### Results table: net spin moment per atom and mean nearest-neighbour distance of crystals of four elements

For 10 crystals of four elements, the net spin moment per atom and mean nearest-neighbour distance were calculated in VASP at the AM05 level and are listed below.

<table>
<tr><th>crystal</th><th>structure</th><th>net moment per atom (μB)</th><th>mean nearest-neighbour distance (Å)</th></tr>
<tr><td>K2FeAuH6</td><td>P4/mmm</td><td>0.18</td><td>1.9010</td></tr>
<tr><td>In2Co6CN</td><td>Fm-3m</td><td>0.41</td><td>2.0442</td></tr>
<tr><td>TaCrCN</td><td>R3m</td><td>0.47</td><td>2.0776</td></tr>
<tr><td>Na2LiFeF6</td><td>P-3m1</td><td>0.50</td><td>2.0420</td></tr>
<tr><td>La2MnCoO6</td><td>R-3</td><td>0.60</td><td>2.0197</td></tr>
<tr><td>SrTiFe2O6</td><td>R32</td><td>0.60</td><td>1.9183</td></tr>
<tr><td>Mn2CoIrGe2</td><td>P-6m2</td><td>1.02</td><td>2.4307</td></tr>
<tr><td>MnFe2NiPt2</td><td>P4/mmm</td><td>1.75</td><td>2.5685</td></tr>
<tr><td>MnFe2CoPt2</td><td>P4/mmm</td><td>1.96</td><td>2.5393</td></tr>
<tr><td>Mn3CoNiPt</td><td>P4mm</td><td>2.22</td><td>2.5027</td></tr>
</table>

At the top of the mean nearest-neighbour distance range sits MnFe2NiPt2 with 2.5685 Å. At the bottom is K2FeAuH6 with 1.9010 Å. As a general tendency, a larger net spin moment per atom goes with a larger mean nearest-neighbour distance in this table.

Against the tendency, SrTiFe2O6 shows a larger net spin moment per atom than In2Co6CN (0.60 μB vs. 0.41 μB), while its mean nearest-neighbour distance is smaller (1.9183 Å vs. 2.0442 Å). Comparing La2MnCoO6 with TaCrCN gives another exception. The net spin moment per atom is larger for La2MnCoO6 (0.60 μB, compared with 0.47 μB for TaCrCN), yet the mean nearest-neighbour distance of La2MnCoO6 is smaller (2.0197 Å, compared with 2.0776 Å for TaCrCN).